# Table of lattice parameter c, formation energy, volume per atom and density for crystals with the rutile structure

This table contains calculated values of lattice parameter c, formation energy, volume per atom and density for 14 crystals with the rutile structure. The calculations used SevenNet-0 and were carried out in SevenNet.

```
crystal   c (Å)  formation energy (eV/atom)  volume per atom (Å³)  density (g/cm³)
TaO2     2.8822                     -2.6262                 11.98             9.84
NbO2     2.9093                     -2.4492                 12.22             5.66
TiO2     2.9701                     -3.0586                 10.70             4.13
Ti2N     3.0334                     -1.4047                 12.44             4.88
RuO2     3.1357                     -1.0265                 10.80             6.82
IrO2     3.1853                     -0.7902                 11.00            11.29
ZnF2     3.1868                     -2.2797                 12.23             4.68
ZrO2     3.2858                     -3.3335                 13.35             5.11
SbO2     3.3419                     -1.2656                 13.72             6.20
NbS2     3.4114                     -0.8108                 20.95             4.15
TeO2     3.4265                     -0.8671                 14.77             5.98
PbO2     3.4515                     -0.8636                 14.77             8.96
IrS2     3.7426                     -0.3181                 17.56             8.08
IrSe2    3.9081                     -0.1970                 20.79             9.32
```

The largest value of lattice parameter c is found for IrSe2, the smallest for TaO2. The two values are 3.9081 Å and 2.8822 Å. Crystals with a larger volume per atom mostly have a larger lattice parameter c as well. Compare NbO2 (volume per atom 12.22 Å³, lattice parameter c 2.9093 Å) with RuO2 (volume per atom 10.80 Å³, lattice parameter c 3.1357 Å). Here the crystal with the larger volume per atom has the smaller lattice parameter c. Going down the group in the series IrO2 3.1853 Å, IrS2 3.7426 Å, IrSe2 3.9081 Å, the lattice parameter c increases monotonically. Of the crystals in the table, 3 contain iridium. Their mean lattice parameter c is 3.6120 Å, compared with 3.1850 Å for the others.